Here we compare 8 crystals of space group Pa-3. We calculate their minimum direct gaps with GLLB-SC, using GPAW 26.7.0. The calculations start from crystal structures that PBE has already relaxed. The mean atomic mass does not come from the calculations. It follows from the formula.

```
crystal  minimum direct gap (eV)  mean atomic mass (u)
MgF2                       12.29                 20.77
ZnS2                        2.81                 43.17
SnO2                        2.36                 50.24
RuS2                        2.03                 55.06
ZnSe2                       1.61                 74.44
HfS2                        1.69                 80.87
RuSe2                       1.35                 86.34
RuTe2                       0.90                118.76
```

The minimum direct gap and the mean atomic mass mostly move in opposite directions in this table. Compare HfS2 and ZnSe2. The minimum direct gap of HfS2 is larger, 1.69 eV against 1.61 eV, but its mean atomic mass is higher: 80.87 u against 74.44 u. Of all entries, MgF2 shows the largest minimum direct gap (12.29 eV), while RuTe2 shows the smallest minimum direct gap (0.90 eV).